**Computed band gaps of some crystals that contain beryllium**

Using the unnamed code, the band gaps of 7 crystals that contain beryllium were calculated with r2SCAN. The results are set out in the table below. The crystal structures had been relaxed beforehand with another method, PBEsol. Unlike the other columns, the mean atomic mass was not calculated but taken from the formula.

```
crystal             mean atomic mass (u)  band gap (eV)
TiBe3 (R-3m)                        18.7            0.0
MnBe3 (Cu3Au type)                  20.5            0.0
BeInN (Cmce)                        45.9            0.0
BeSnP2 (I-42d)                      47.4            1.1
ZnBeGeSnP4 (I-4)                    48.7            1.3
BeTe (wurtzite)                     68.3            2.5
ZnBe2CdTe3Se (Cm)                   82.2            2.1
```

On the whole, the mean atomic mass is higher where the band gap is larger, though the tendency is not without exceptions. The tendency has exceptions. One is BeTe, which has a larger band gap than ZnBe2CdTe3Se (2.5 eV against 2.1 eV) but a mean atomic mass of 68.3 u, lower than the 82.2 u of ZnBe2CdTe3Se.